**Ionisation energy, electron affinity and band gap of films with (010) faces**

Below are 9 films with (010) faces with their ionisation energy, electron affinity and band gap, each calculated with PBE using VASP 6.6.1. Before these calculations, each structure was relaxed with PBEsol.

\begin{tabular}{lrrrrr}
\hline
crystal & crystal structure & film & ionisation energy (eV) & electron affinity (eV) & band gap (eV) \\
\hline
HfO2(010) & P2\_1/c & 5.2 Å & 3.9 & 1.980 & 1.89 \\
Li2AlGaO4(010) & C2/m & 7.1 Å & 5.8 & 3.113 & 2.67 \\
Mg3Cd2O5(010) & Immm & 6.7 Å & 5.0 & 3.363 & 1.68 \\
SiGe(010) & Cm & 7.9 Å, H-capped & 4.6 & 3.436 & 1.15 \\
ZnCdHgTe3(010) & Imm2 & 4.5 Å & 5.1 & 3.538 & 1.57 \\
Ga2Se3(010) & Cc & 5.8 Å & 5.5 & 4.057 & 1.43 \\
ZnCd2SeS2(010) & Imm2 & 18.2 Å & 5.7 & 4.317 & 1.38 \\
V2O5(010) & Pmmn & 5.8 Å & 6.6 & 5.043 & 1.55 \\
Au2O3(010) & Fdd2 & 9.6 Å & 6.5 & 6.257 & 0.23 \\
\hline
\end{tabular}

The electron affinity tends to be larger where the ionisation energy is higher. Li2AlGaO4(010) runs against this: its ionisation energy is higher than that of ZnCdHgTe3(010) (5.8 eV against 5.1 eV), but its electron affinity is smaller (3.113 eV against 3.538 eV). V2O5(010) has the highest ionisation energy in the table (6.6 eV), and HfO2(010) has the lowest (3.9 eV).